Listed below are 11 crystals of space group Pmc2_1 together with their formation energy, maximum zone-centre phonon frequency without LO shift and bulk modulus. The values come from SevenNet-0 calculations performed in SevenNet 0.13.0.

```
crystal    formation energy (eV/atom)  max. phonon at Γ, no LO shift (cm⁻¹)  bulk modulus (GPa)
HfVCo2Si2                     -0.7506                                424.23              207.80
TiWSi2                        -0.5525                                390.96              197.31
HfWSi2                        -0.5032                                404.58              190.24
ZrWSi2                        -0.5235                                404.71              182.89
Co4Si3Ge                      -0.4850                                385.26              175.75
NiPdSiGe                      -0.4598                                316.23              151.31
ZrHfSi2                       -0.8900                                347.52              144.45
Ni3PtGe4                      -0.3540                                239.47              133.02
YTiCoNi                       -0.2431                                235.83              109.45
Ga2FeCo                       -0.1665                                239.06              104.43
Cu2BrCl                       -0.3891                                238.77               56.73
```

Of all entries, HfVCo2Si2 shows the highest maximum zone-centre phonon frequency without LO shift (424.23 cm⁻¹). At the other end stands YTiCoNi, with 235.83 cm⁻¹. There is a general tendency for the maximum zone-centre phonon frequency without LO shift to increase along with the bulk modulus, with some departures from it. A case that does not fit is the comparison of TiWSi2 (bulk modulus 197.31 GPa, maximum zone-centre phonon frequency without LO shift 390.96 cm⁻¹) with ZrWSi2 (bulk modulus 182.89 GPa, maximum zone-centre phonon frequency without LO shift 404.71 cm⁻¹), where the higher bulk modulus is accompanied by a lower maximum zone-centre phonon frequency without LO shift. Splitting the table by whether the crystals contain silicon gives mean maximum zone-centre phonon frequencies without LO shift of 381.93 cm⁻¹ for those 7 and 238.28 cm⁻¹ for the rest. In the sequence TiWSi2 390.96 cm⁻¹, ZrWSi2 404.71 cm⁻¹, HfWSi2 404.58 cm⁻¹, where a single element descends its group, the maximum zone-centre phonon frequency without LO shift is not monotonic.